The band gap, electron affinity and ionisation energy given here for 13 films with (100) faces are calculated values (r2SCAN, VASP 6.6.1). Structural relaxation was carried out beforehand with PBEsol.

| crystal | crystal structure | film | band gap (eV) | electron affinity (eV) | ionisation energy (eV) |
|---|---|---|---|---|---|
| Li2CdSiO4(100) | C2/m | 4.8 Å | 2.8 | 0.69 | 3.4 |
| In2BAsP2(100) | I-4m2 | 3.8 Å | 0.5 | 3.99 | 4.5 |
| Ga3SbAs2(100) | I-4m2 | 10.3 Å | 0.8 | 4.07 | 4.9 |
| Te2Se(100) | C2 | 10.8 Å | 0.8 | 4.10 | 4.9 |
| In5SbAs4(100) | I-4m2 | 8.8 Å | 1.0 | 3.94 | 4.9 |
| Ga2BSb2As(100) | Imm2 | 4.0 Å | 1.1 | 3.88 | 5.0 |
| Pb2SeS(100) | P4/nmm | 4.3 Å | 1.9 | 3.08 | 5.0 |
| SiGe(100) | I-4m2 | 3.9 Å, H-capped | 2.3 | 2.88 | 5.1 |
| Al4GaAs5(100) | I-4 | 18.0 Å | 0.8 | 4.33 | 5.2 |
| Zn6Te5Se(100) | C2 | 12.7 Å | 2.1 | 3.34 | 5.5 |
| AlGa4P5(100) | I-4m2 | 7.7 Å | 1.5 | 4.19 | 5.7 |
| CdCu2GeSe4(100) | I-42m | 11.5 Å | 1.0 | 4.87 | 5.8 |
| ZrGeO4(100) | I-4m2 | 7.6 Å | 3.4 | 3.59 | 6.9 |

Of the crystals in the table, ZrGeO4(100) has the largest band gap (3.4 eV) and In2BAsP2(100) the smallest band gap (0.5 eV). Crystals with a larger electron affinity tend to have a smaller band gap, although not without exception.

An exception is CdCu2GeSe4(100): its electron affinity is larger than that of In2BAsP2(100) (4.87 eV against 3.99 eV), yet its band gap is larger (1.0 eV against 0.5 eV). AlGa4P5(100) and In5SbAs4(100) also depart from the trend. AlGa4P5(100) has the larger electron affinity (4.19 eV against 3.94 eV) but the larger band gap (1.5 eV against 1.0 eV). The 5 crystals that contain arsenic have a mean band gap of 0.8 eV, compared with 2.0 eV for the others.